Computed formation energy and minimum direct gap of crystals that contain hafnium

The values of formation energy and minimum direct gap in the table come from PBEsol calculations in VASP on 15 crystals that contain hafnium.

| crystal | structure | formation energy (eV/atom) | minimum direct gap (eV) |
|---|---|---|---|
| Ce2HfO6 | P-3m1 | -3.543 | 1.73 |
| HfTi3O8 | Amm2 | -3.189 | 3.00 |
| ZrHf3O8 | P2/m | -3.597 | 3.73 |
| ZrHf3O8 | Immm | -3.597 | 3.74 |
| Zr2Hf2SnO10 | R-3m | -3.162 | 3.17 |
| BaHf2PbO6 | Amm2 | -3.073 | 3.88 |
| BaSrZrHfO6 | F-43m | -3.427 | 3.37 |
| HfSiSn2O8 | Pmmm | -2.349 | 1.58 |
| HfSiO4 | P-6m2 | -3.111 | 4.89 |
| CaHf2SnO6 | P4/mmm | -2.940 | 2.81 |
| SrHfS3 | cubic perovskite | -1.726 | 1.00 |
| HfTiPb2O6 | P2_1/c | -2.522 | 1.34 |
| K2HfSb2S6 | P-3 | -0.991 | 1.79 |
| HfSiGe2O8 | Cmm2 | -2.407 | 2.28 |
| HfAg2PbS4 | C2/m | -0.704 | 0.36 |

Splitting the table, we find a mean formation energy of -1.140 eV/atom for the 3 crystals that contain sulfur and of -3.076 eV/atom for all others. A larger minimum direct gap tends to go with a lower formation energy in this set. One exception involves BaHf2PbO6 and Ce2HfO6. The minimum direct gap of BaHf2PbO6 is larger (3.88 eV against 1.73 eV), but its formation energy is higher (-3.073 eV/atom against -3.543 eV/atom).